Point defects in crystals that contain gallium: distance to the site's neighbours and change in volume per atom

We consider 8 point defects in crystals that contain gallium. Their distance to the site's neighbours and change in volume per atom, given in the table, are results of PBEsol calculations carried out in GPAW 26.7.0.

```
crystal   crystal structure                      defect  mean distance to neighbours (Å)  change in volume (%)
LuGa3            Cu3Au type                      25% Ta                           2.8680                  -3.6
Ga3AlAs4                 Cm                    12.5% Se                           2.5580                   1.3
AlGa2As3               P3m1  Zn-doped, cell of 36 atoms                           2.4289                  -0.3
GaInAs2                P3m1  Si-doped, cell of 36 atoms                           2.5064                  -0.3
Ga6SbAs5               P31m  Si-doped, cell of 36 atoms                           2.4145                   0.5
Nb4GaSe8              F-43m                    12.5% Te                           2.7032                   1.8
GaCuSe2               I-42d                      25% Mo                           2.4171                   0.3
GaCuS2                I-42d  Ge-doped, cell of 32 atoms                           2.4147                   1.0
```

The change in volume per atom ranges from -3.6 % for LuGa3 with 25% Ta to 1.8 % for Nb4GaSe8 with 12.5% Te. For these crystals, knowing the distance to the site's neighbours tells us little about the change in volume per atom.